Calculated Poisson's ratio, transverse speed of sound, bulk modulus and Young's modulus for crystals of space group P2_1/c

Here are 17 crystals of space group P2_1/c. The columns show Poisson's ratio, transverse speed of sound, bulk modulus and Young's modulus. These are calculated values. The method is PET-OMat-S, and the program is UPET 0.3.1.

| crystal | Poisson's ratio | transverse speed of sound (km/s) | bulk modulus (GPa) | Young's modulus (GPa) |
|---|---|---|---|---|
| SrSnS2 | 0.262 | 2.1 | 31.9 | 45.53 |
| SrVAs2 | 0.389 | 1.4 | 36.9 | 24.55 |
| SrGa2As2 | 0.246 | 2.2 | 39.8 | 60.56 |
| MgAs4 | 0.251 | 2.4 | 43.4 | 64.76 |
| CoAuTe4 | 0.363 | 1.5 | 63.6 | 52.10 |
| TiNbS4 | 0.214 | 3.6 | 68.0 | 116.58 |
| ZnCuS4 | 0.343 | 2.4 | 70.3 | 66.11 |
| CrCoTe4 | 0.217 | 2.7 | 79.9 | 135.55 |
| Al2AuPt | 0.363 | 1.8 | 118.2 | 97.35 |
| TiO2 | 0.265 | 4.3 | 143.9 | 202.82 |
| Mn2AsP | 0.248 | 3.7 | 156.4 | 236.51 |
| MnRhS4 | 0.187 | 4.7 | 157.2 | 295.37 |
| GaIr2Ge | 0.339 | 2.1 | 172.2 | 166.54 |
| TaFeO4 | 0.349 | 3.0 | 192.2 | 174.47 |
| VO2 | 0.302 | 4.5 | 214.5 | 254.37 |
| IrMoO4 | 0.329 | 3.2 | 221.5 | 227.06 |
| TaIrO4 | 0.317 | 3.1 | 236.5 | 260.23 |

Compare the Young's modulus with the transverse speed of sound. Crystals with a higher Young's modulus mostly have a higher transverse speed of sound too. This is a tendency, not a rule. An exception is TaIrO4 compared with TiO2. Its Young's modulus is higher: 260.23 GPa versus 202.82 GPa. Its transverse speed of sound is lower: 3.1 km/s versus 4.3 km/s.